**Computed density, formation energy and volume per atom of crystals that contain sodium**

The table lists 9 crystals that contain sodium together with their density, formation energy and volume per atom, calculated with PET-OMat-S in UPET. Unlike the other columns, the mean atomic mass is obtained from the formula and not from calculation.

| crystal | mean atomic mass (u) | density (g/cm³) | formation energy (eV/atom) | volume per atom (Å³) |
|---|---|---|---|---|
| NaSb (P4/mmm) | 72.38 | 4.57 | -0.307 | 26.3 |
| NaLiAl2Se4 (C222_1) | 49.97 | 3.15 | -1.037 | 26.4 |
| Na2PdAs2 (Cmcm) | 60.45 | 4.31 | -0.423 | 23.3 |
| Ba2NaLiPd2H6 (P-3m1) | 43.62 | 4.62 | -0.445 | 15.7 |
| Na3LiScNbN4 (Pm) | 26.98 | 2.76 | -0.657 | 16.2 |
| NaBS2 (R3m) | 24.48 | 2.25 | -0.314 | 18.0 |
| NaVSe2 (R-3m) | 57.97 | 4.54 | -0.859 | 21.2 |
| Na4AgCl5 (Immm) | 37.71 | 2.74 | -1.678 | 22.9 |
| NaLiZnS2 (I-4m2) | 31.89 | 2.76 | -1.032 | 19.1 |

- The largest volume per atom in the table belongs to NaLiAl2Se4, with 26.4 Å³, and the smallest to Ba2NaLiPd2H6, with 15.7 Å³.
- The volume per atom and the mean atomic mass tend to rise together across the table.
- The tendency does not hold for NaLiAl2Se4 and Na2PdAs2. With a volume per atom of 26.4 Å³, NaLiAl2Se4 exceeds Na2PdAs2 (23.3 Å³), but the mean atomic mass of NaLiAl2Se4, 49.97 u, is lower than that of Na2PdAs2, 60.45 u.
- Another case of this kind concerns NaBS2 and Ba2NaLiPd2H6. Although the volume per atom of NaBS2 (18.0 Å³) is larger than that of Ba2NaLiPd2H6 (15.7 Å³), the mean atomic mass of NaBS2, 24.48 u, is lower than the 43.62 u found for Ba2NaLiPd2H6.
- Although the volume per atom of NaSb (26.3 Å³) is close to that of NaLiAl2Se4 (26.4 Å³), their mean atomic mass differs markedly: 72.38 u against 49.97 u.

It should be kept in mind that these calculations say nothing about whether all of the crystals can be made. Several of them exist only on paper.